The table below collects the density of states near the Fermi level, Fermi velocity and degree of spin polarisation near the Fermi level of 10 elemental crystals, all of which were calculated at the PBE level with VASP.

| crystal | DOS within 0.2 eV of the Fermi level (states/eV per atom) | mean Fermi velocity (×10⁵ m/s) | degree of spin polarisation (%) |
|---|---|---|---|
| Tm (hcp) | 7.6 | 0.477 | 86.6 |
| Sm (hcp) | 7.0 | 0.691 | 82.3 |
| Sm (R-3m) | 6.9 | 0.641 | 82.8 |
| Nd (bcc) | 6.4 | 1.314 | 81.0 |
| Tb (hcp) | 6.0 | 0.832 | 68.5 |
| Ho (hcp) | 5.1 | 0.852 | 64.3 |
| Co (bcc) | 1.5 | 3.192 | 80.6 |
| Co (I4/mmm) | 1.3 | 3.436 | 78.8 |
| Co (fcc) | 1.2 | 3.695 | 74.4 |
| Co (P6_3/mmc) | 0.9 | 3.199 | 67.4 |

- In most of these crystals a higher degree of spin polarisation near the Fermi level is matched by a higher density of states near the Fermi level, although this holds as a tendency rather than a rule.
- A counterexample is provided by Co (fcc), whose degree of spin polarisation near the Fermi level is higher than that of Ho (74.4 % against 64.3 %) while its density of states near the Fermi level is lower (1.2 states/eV per atom against 5.1 states/eV per atom).
- The comparison of Co (bcc) with Tb also breaks the pattern: with 80.6 % against 68.5 %, Co (bcc) has the higher degree of spin polarisation near the Fermi level of the two, while its density of states near the Fermi level (1.5 states/eV per atom) is lower than that of Tb (6.0 states/eV per atom).
- The comparison of Nd and Co (bcc) is instructive: their degrees of spin polarisation near the Fermi level, 81.0 % and 80.6 %, nearly coincide, yet their densities of states near the Fermi level of 6.4 states/eV per atom and 1.5 states/eV per atom are clearly apart.